## Comparing band gaps among crystals of space group Pm-3m

The following table gives calculated values for the band gaps of 6 crystals of space group Pm-3m. The calculations were carried out in VASP with G0W0@PBEsol. The geometry of each crystal was fixed in advance by a relaxation with PBE. The mean atomic mass is included for comparison. It is fixed by the formula and is not a computed result.

| crystal | mean atomic mass (u) | band gap (eV) |
|---|---|---|
| Pb4Se3S | 137 | 0.582 |
| Ca3PI3 | 76 | 2.613 |
| Li8Se3S | 27 | 4.373 |
| Mg3ZnO4 | 25 | 4.233 |
| Li8SeS3 | 19 | 4.593 |
| NaLi3H4 | 6 | 5.314 |

There is a general tendency for the band gap to be smaller where the mean atomic mass is higher. Not every crystal fits this picture. For Li8Se3S the mean atomic mass is 27 u, which is higher than the 25 u of Mg3ZnO4, but for Mg3ZnO4 the band gap is 4.233 eV, and that of Li8Se3S, 4.373 eV, is larger. Of the crystals in the table, 3 contain lithium. Their mean band gap is 4.760 eV, whereas the remaining crystals have a mean of 2.476 eV.